A worked example: ionisation energy, minimum direct gap and electron affinity in films with (11-20) faces that contain germanium

Here we look at 12 films with (11-20) faces that contain germanium. For each one, the ionisation energy, minimum direct gap and electron affinity were computed with PBEsol, using VASP 6.6.1, and the results are collected in the table.

```
crystal              crystal structure                    film  ionisation energy (eV)  minimum direct gap (eV)  electron affinity (eV)
InAgGe2O6(11-20)                   R-3                  10.4 Å                     6.9                    1.280                     5.7
VGe2Sb(11-20)                      R3m                   3.6 Å                     4.8                    0.409                     4.5
Si2Ge3C(11-20)                    P3m1                   3.7 Å                     4.8                    0.709                     4.4
CdGeAsP(11-20)                     R3m                   4.1 Å                     5.5                    1.165                     4.4
Si2GeC(11-20)                      R3m                   3.4 Å                     4.9                    0.729                     4.2
TiSiGeC(11-20)                    P3m1                   7.3 Å                     4.5                    0.381                     4.1
GeSnTeSe(11-20)                    R3m                   8.4 Å                     4.7                    0.696                     4.1
Ge4SnTe2S3(11-20)                  R3m                   4.0 Å                     4.9                    1.045                     3.9
Ge5Sn(11-20)                      P3m1         8.2 Å, H-capped                     4.4                    1.051                     3.7
Mg3Zn5Ge2O10(11-20)                  –  8 Å, Ge at the surface                     5.7                    2.281                     3.6
SiGe(11-20)                       P3m1         7.9 Å, H-capped                     4.6                    1.131                     3.4
Ge(11-20)                     P6_3/mmc         6.0 Å, H-capped                     5.0                    2.223                     3.1
```

There is a tendency here, though not a strict law. A larger minimum direct gap generally goes with a higher ionisation energy. Ge5Sn(11-20) and VGe2Sb(11-20) run against this tendency. Ge5Sn(11-20) has the larger minimum direct gap of the two (1.051 eV and 0.409 eV), while its ionisation energy is lower (4.4 eV and 4.8 eV). Averaged over the 3 crystals that contain carbon, the minimum direct gap is 0.606 eV, compared with 1.253 eV for the remaining crystals.